# Volume per atom and maximum zone-centre phonon frequency without LO shift of crystals that contain antimony

This table covers 15 crystals that contain antimony. For each crystal it gives volume per atom and maximum zone-centre phonon frequency without LO shift. The values come from PBEsol calculations run in VASP.

```
crystal    structure  volume per atom (Å³)  max. phonon at Γ, no LO shift (cm⁻¹)
TaSbO5          Pmma                13.800                                   960
SbAsO4        I4_1/a                12.054                                   756
Ga3SbN4        P-43m                13.040                                   550
AlInSbAs       P-4m2                28.548                                   330
GaAlSb2       Pmc2_1                28.947                                   318
In5SbAs3P        R3m                28.899                                   296
AlIn6Sb7          R3                33.863                                   289
Cs2Mg2SbP       P4mm                31.662                                   289
Ga2SbAs3        P3m1                25.968                                   269
Co2Sb         P4/nmm                13.797                                   254
GaInSbAs        P4mm                25.218                                   203
NaSbTeSe         R3m                27.991                                   178
SbAs             R3m                24.953                                   171
SnSb          P6/mmm                27.450                                   132
AgSb         WC type                22.084                                   129
```

For AlIn6Sb7, the volume per atom is 33.863 Å³. No other crystal in the table reaches this value. At the other end, SbAsO4 has the smallest volume per atom, 12.054 Å³. No clear tendency links the maximum zone-centre phonon frequency without LO shift to the volume per atom in these data. Of the crystals in the table, 3 contain aluminium. Their mean volume per atom is 30.453 Å³. For the rest the mean is 22.243 Å³.

Not all of these crystals are known to be makeable. Some exist only on paper, and calculations of this kind do not settle the question.